Using PBE+D3 as implemented in VASP 6.6.1, the electron affinity, ionisation energy and minimum direct gap of 8 films that contain arsenic were calculated. The results are shown below. The calculations start from structures that had been relaxed beforehand with PBEsol.

| crystal | crystal structure | film | electron affinity (eV) | ionisation energy (eV) | minimum direct gap (eV) |
|---|---|---|---|---|---|
| Be5Sn5As4P6(110) | – | 10 Å, As at the surface | 4.599 | 4.88 | 0.48 |
| Ba2CdAs2(100) | Cmc2_1 | 9.1 Å | 2.864 | 3.41 | 0.55 |
| Al4GaAs5(100) | I-4 | 13.5 Å | 4.333 | 4.92 | 0.62 |
| Sr3As4(010) | Fdd2 | 13.3 Å | 2.709 | 3.37 | 0.73 |
| AlIn2Sb2As(11-20) | P3m1 | 8.9 Å | 3.891 | 4.79 | 0.95 |
| In2AsP(11-20) | R3m | 8.5 Å | 3.944 | 5.04 | 1.10 |
| AlIn4As3P2(100) | I-4m2 | 8.4 Å | 3.904 | 5.05 | 1.16 |
| Al3As2P(100) | I-4m2 | 4.0 Å | 3.742 | 5.67 | 2.11 |

As a rule, though with some exceptions, the crystals with the higher ionisation energies also have the larger minimum direct gaps. Not every pair follows the pattern. For Be5Sn5As4P6(110) and Sr3As4(010), the ionisation energies are 4.88 eV and 3.37 eV, so Be5Sn5As4P6(110) has the higher ionisation energy, yet the minimum direct gaps are 0.48 eV and 0.73 eV, and the minimum direct gap of Be5Sn5As4P6(110) is the smaller one. Averaged over the 4 crystals that contain phosphorus, the minimum direct gap is 1.21 eV, compared with 0.71 eV for the rest. Of all entries, Be5Sn5As4P6(110) has the smallest minimum direct gap at 0.48 eV, and Al3As2P(100) the largest at 2.11 eV.